Calculations with r2SCAN in VASP 6.6.1 provided the density of states near the Fermi level and lattice parameter a for the 17 crystals of space group P3m1 that contain carbon in the following table.

```
crystal     DOS within 0.2 eV of the Fermi level (states/eV per atom)  a (Å)
Ta2VMoC2                                                          0.4   3.05
MoSi2C3                                                           0.2   3.10
Ta2NbMoC2                                                         0.3   3.11
HfVWC3                                                            0.4   3.12
HfNb3Mo2C3                                                        0.5   3.12
NbMoSi3C5                                                         0.3   3.14
SnC                                                               0.2   3.15
HfTaMoC3                                                          0.4   3.18
Hf3TiAl2C2                                                        0.3   3.22
AlWC2                                                             0.4   3.31
Hf2WSiC4                                                          0.4   3.38
Ge2PbC3                                                           0.1   3.40
TiGeSnC                                                           0.7   3.41
Ta4PtSnC4                                                         0.6   3.59
Si3Sn2C3                                                          0.3   3.66
CaGeCO                                                            0.9   3.70
GePb5C4                                                           0.2   3.85
```

The lattice parameter a ranges from 3.05 Å for Ta2VMoC2 to 3.85 Å for GePb5C4. In this set of crystals, the lattice parameter a does not follow the density of states near the Fermi level in any clear way. Averaged over the 4 crystals that contain germanium, the lattice parameter a is 3.59 Å, compared with 3.24 Å for the rest.